The table lists mean nearest-neighbour distance and surface energy for 13 films with (11-20) faces that contain chlorine. All values were calculated with PET-OMat-S in UPET.

```
crystal,crystal structure,film,mean nearest-neighbour distance (Å),surface energy (J/m²)
BaHfCCl(11-20),R3m,7.1 Å,2.362,0.55
LaCuNCl(11-20),R3m,8.0 Å,1.999,0.53
Na5BrCl4(11-20),R-3m,4.0 Å,2.665,0.25
KNaCl2(11-20),R-3m,10.6 Å,2.855,0.25
Li4BrCl3(11-20),R-3m,7.4 Å,2.380,0.24
Li2ICl(11-20),R-3m,6.0 Å,2.580,0.19
NaAgBrCl(11-20),R3m,6.2 Å,2.623,0.19
Cs3BrCl2(11-20),P-3m1,9.9 Å,3.427,0.16
CsMgCl3(11-20),P6_3/mmc,14.9 Å,2.713,0.13
Cu3Ag2BrCl4(11-20),R3m,3.9 Å,2.332,0.04
Ag2BrCl(11-20),R-3m,4.1 Å,2.405,0.04
Cu2AsCl(11-20),P3m1,8.3 Å,2.262,0.03
CuCl(11-20),wurtzite,5.6 Å,2.230,-0.04
```

At 0.55 J/m², the surface energy of BaHfCCl(11-20) is the highest in the table. The lowest is that of CuCl(11-20), at -0.04 J/m². In this table, the mean nearest-neighbour distance does not follow the surface energy in any clear way.